### Calculated density of states near the Fermi level and work function of films with (100) faces

This table covers 9 films with (100) faces. Its columns give the density of states near the Fermi level and work function, computed with LDA using CP2K. The geometries were fixed in advance. They had been relaxed with PBE.

| crystal | crystal structure | film | DOS within 0.2 eV of the Fermi level (states/eV per atom) | work function (eV) |
|---|---|---|---|---|
| CoNiSi4(100) | C2/m | 18.7 Å | 0.2 | 5.0 |
| Mn2FeSn(100) | Ama2 | 4.3 Å | 1.1 | 4.4 |
| LaCu2Sn2(100) | P4/nmm | 9.0 Å | 0.6 | 4.3 |
| TiMo3CN(100) | Imm2 | 8.5 Å | 0.8 | 4.3 |
| ZrTiSi2(100) | Pmn2_1 | 3.7 Å | 0.8 | 4.3 |
| Zr2Si3Ge(100) | C2 | 9.0 Å | 0.5 | 4.3 |
| Zr2Zn(100) | I4/mmm | 8.2 Å | 1.2 | 3.8 |
| KIn4(100) | I4/mmm | 7.4 Å | 0.6 | 3.7 |
| TiSi(100) | Pnma | 16.3 Å | 0.5 | 3.1 |

CoNiSi4(100) has the largest work function here, 5.0 eV. TiSi(100) has the smallest, 3.1 eV. Now compare the density of states near the Fermi level with the work function. In this table there is no clear relation between them.